Computed net spin moments per atom for a set of crystals that contain niobium

Listed in the table are the net spin moments per atom of 6 crystals that contain niobium, computed with r2SCAN using the VASP code. The structures themselves come from an earlier relaxation with PBEsol, not from the method used for the properties. Do not mistake the mean atomic mass for a computed property, because it comes straight from the formula of each crystal.

```
crystal           net moment per atom (μB)  mean atomic mass (u)
Ta2NbVO8 (Pm)                         0.24                    53
TaNbV2O8 (P-4m2)                      0.33                    42
Nb7Fe6 (R-3m)                         0.74                    76
TiNb2VS8 (Cm)                         0.16                    45
TaNb2VO8 (Pm)                         0.24                    45
NbVO4 (Cm)                            0.33                    35
```

There is no obvious tendency connecting net spin moment per atom and mean atomic mass in this table, so one cannot be used to guess the other. The net spin moment per atom ranges from 0.16 μB for TiNb2VS8 up to 0.74 μB for Nb7Fe6.